Crystals that contain gallium and their effective electron mass and mean nearest-neighbour distance

We calculated the effective electron mass and mean nearest-neighbour distance of 11 crystals that contain gallium with r2SCAN in the unnamed plane-wave code. The results are collected in the table below.

| crystal | structure | electron mass (mₑ) | mean nearest-neighbour distance (Å) |
|---|---|---|---|
| AlGa3InBP6 | P1 | 0.37 | 2.22 |
| GaAg2BSe2S2 | C2 | 0.17 | 2.18 |
| SrTiGa2O6 | P4/mmm | 1.08 | 2.03 |
| AlGa2As2P | P3m1 | 0.09 | 2.41 |
| Al2GaInSbAs3 | P1 | 0.08 | 2.50 |
| Na2AlGaS4 | I-4 | 0.32 | 2.39 |
| Sc5GaN6 | C2/m | 0.28 | 2.21 |
| SrHfGa2O6 | Imm2 | 0.50 | 2.00 |
| AlGa2In3Sb6 | Cm | 0.03 | 2.71 |
| Y2ScGaN4 | Cm | 0.35 | 2.18 |
| Sc4AlGaN6 | C2/m | 0.38 | 2.17 |

As a rule of thumb for this table, the larger the mean nearest-neighbour distance, the smaller the effective electron mass. Not every pair of crystals follows it. Compare AlGa3InBP6 and GaAg2BSe2S2. AlGa3InBP6 has the larger mean nearest-neighbour distance, 2.22 Å against 2.18 Å. Its effective electron mass, however, is larger: 0.37 mₑ against 0.17 mₑ.

Whether each of these crystals can be made is not something this kind of calculation can tell. Some of them exist only on paper.